### Crystals that contain nitrogen: elastic constant C11, elastic constant C13, shear modulus and bulk modulus

Below you will find 12 crystals that contain nitrogen, each with its elastic constant C11, elastic constant C13, shear modulus and bulk modulus. These numbers were calculated, not measured: the method is PET-OMat-S, and the program is UPET.

```
crystal             C11 (GPa)  C13 (GPa)  shear modulus (GPa)  bulk modulus (GPa)
Mn6Ni2CN (P4/mmm)       167.5       48.9                   45                  93
Mn6PtIrN2 (P4/mmm)      153.6       48.0                   59                  90
Mo3N2 (R3m)             414.8      252.4                   67                 297
Ga4InN5 (R3m)           289.5       68.8                   91                 151
GeSn2N4 (R3m)           328.2       68.6                  107                 167
NbCrN2 (R-3m)           513.2      199.9                  112                 288
Ga4InN5 (R-3m)          379.9       68.8                  118                 189
Hf2TiNb2N5 (R3m)        405.2      210.8                  121                 262
YSc2AlN4 (I4/mmm)       318.6      118.5                  131                 185
Zr2Ta3CrN6 (P3m1)       390.1      203.1                  139                 256
Ti6VC2N5 (R3m)          476.6      164.9                  165                 265
AlB4PN4 (R3m)           440.2      109.1                  166                 246
```

There is a tendency here: a higher elastic constant C11 usually goes along with a higher bulk modulus. The trend is not followed by Ti6VC2N5 and Mo3N2. The elastic constant C11 of Ti6VC2N5 is higher (476.6 GPa, against 414.8 GPa for Mo3N2), while the bulk modulus of Ti6VC2N5, at 265 GPa, is lower than the 297 GPa of Mo3N2.

Here is one more case that breaks the pattern. The elastic constant C11 is higher for AlB4PN4 (440.2 GPa) than for Hf2TiNb2N5 (405.2 GPa), yet the bulk modulus of AlB4PN4, 246 GPa, is lower than the 262 GPa found for Hf2TiNb2N5. The elastic constant C11 runs from 153.6 GPa for Mn6PtIrN2 up to 513.2 GPa for NbCrN2.